# Table of basal-plane phonon-limited resistivity at 300 K, electron–phonon coupling constant and electron mean free path at 300 K for crystals that contain silicon

Listed here are 11 crystals that contain silicon with their basal-plane phonon-limited resistivity at 300 K, electron–phonon coupling constant and electron mean free path at 300 K. These are calculated values, obtained with PBEsol in the unnamed plane-wave code, not measurements.

| crystal | structure | basal-plane phonon-limited resistivity at 300 K (μΩ cm) | electron–phonon coupling λ | electron mean free path at 300 K (nm) |
|---|---|---|---|---|
| Mo2Si | P-62m | 165.6 | 0.6 | 2.7 |
| Zr2Si | P-62m | 99.2 | 0.3 | 5.1 |
| Ti3MoSi2 | P-3m1 | 73.9 | 0.6 | 2.3 |
| Ti6SiGe2 | P-62m | 69.4 | 0.2 | 8.2 |
| Ti2Si | P-62m | 65.7 | 0.2 | 8.4 |
| NbNi2Si2 | I4/mmm | 34.1 | 0.3 | 5.4 |
| TaNi2Si2 | I4/mmm | 30.2 | 0.3 | 5.6 |
| Ni6SiGe2 | P-62m | 19.0 | 0.2 | 9.9 |
| Pd6SiGe2 | P-62m | 19.0 | 0.3 | 10.9 |
| ZrNi2Si2 | I4/mmm | 15.5 | 0.3 | 8.6 |
| HfNi2Si2 | I4/mmm | 15.3 | 0.3 | 8.7 |

As a rule, crystals with a higher basal-plane phonon-limited resistivity at 300 K have a shorter electron mean free path at 300 K, though the tendency is not strict. One exception is Ti6SiGe2. Its basal-plane phonon-limited resistivity at 300 K is higher than that of NbNi2Si2 (69.4 μΩ cm against 34.1 μΩ cm), yet its electron mean free path at 300 K is longer (8.2 nm against 5.4 nm). Another case that does not follow the tendency involves Ti2Si and TaNi2Si2. With 65.7 μΩ cm, the basal-plane phonon-limited resistivity at 300 K of Ti2Si is higher than the 30.2 μΩ cm of TaNi2Si2, while the electron mean free path at 300 K of Ti2Si is longer, 8.4 nm against 5.6 nm. The highest basal-plane phonon-limited resistivity at 300 K in the table belongs to Mo2Si (165.6 μΩ cm). The lowest basal-plane phonon-limited resistivity at 300 K belongs to HfNi2Si2 (15.3 μΩ cm). For the 5 crystals that contain nickel, the mean basal-plane phonon-limited resistivity at 300 K comes to 22.8 μΩ cm. The remaining crystals give a mean of 82.1 μΩ cm.